Here are 10 crystals that contain oxygen with their density and minimum direct gap, all calculated with PBE+D3 in CP2K.

```
crystal      structure  density (g/cm³)  minimum direct gap (eV)
Ca5S4O          I4/mmm              2.7                     2.40
CsLiSO            P3m1              3.0                     0.78
Si3SnO8             C2              3.1                     3.38
Ca2Li2Mg2O5      P-3m1              3.1                     4.41
KIO3                P1              3.9                     2.14
Sr2Li2Mg2O5      P-3m1              4.0                     3.66
Mg4SiSnO8        F-43m              4.1                     3.13
GeO2          I4_1/amd              5.3                     2.31
Ag2CO3          P2_1/m              5.9                     1.16
LuPO4         I4_1/amd              6.4                     5.86
```

Sorting by minimum direct gap does not bring the density into any clear order in this set. The minimum direct gap ranges from 0.78 eV for CsLiSO up to 5.86 eV for LuPO4.